We ran PBEsol calculations in VASP 6.6.1 for 12 crystals of space group P2_1/c. The table shows the resulting mean nearest-neighbour distance, band gap and effective electron mass. The mean atomic mass does not come from the calculations. You can get it from the formula alone.

| crystal | mean nearest-neighbour distance (Å) | band gap (eV) | mean atomic mass (u) | electron mass (mₑ) |
|---|---|---|---|---|
| NaBO2 | 1.59 | 4.25 | 16.4 | 0.598 |
| NaCO2 | 1.53 | 3.31 | 16.7 | 3.024 |
| Na3YF6 | 2.19 | 6.59 | 27.2 | 0.577 |
| SiAs2O7 | 1.70 | 2.35 | 29.0 | 0.436 |
| Na3LuF6 | 2.17 | 5.50 | 35.8 | 0.555 |
| BaZrAl2O6 | 1.87 | 3.98 | 37.9 | 0.478 |
| Sn2As2O7 | 1.77 | 2.10 | 45.4 | 1.172 |
| PbSe2O5 | 1.81 | 2.97 | 55.6 | 1.851 |
| Sn2O3 | 2.09 | 1.21 | 57.1 | 0.961 |
| TaNO | 2.02 | 1.84 | 70.3 | 0.788 |
| La2S2O | 2.58 | 2.24 | 71.6 | 1.273 |
| LaCuTeS | 2.50 | 0.34 | 90.5 | 0.259 |

La2S2O has the largest mean nearest-neighbour distance in the table, with 2.58 Å. NaCO2 has the smallest mean nearest-neighbour distance, with 1.53 Å. Compare the mean nearest-neighbour distance and mean atomic mass columns. Mostly, where the mean nearest-neighbour distance is larger, the mean atomic mass is higher too. The trend is not strict. For Na3YF6 the mean nearest-neighbour distance is 2.19 Å, for PbSe2O5 it is 1.81 Å. So Na3YF6 has the larger mean nearest-neighbour distance. But the mean atomic mass of Na3YF6 (27.2 u) is lower than that of PbSe2O5 (55.6 u).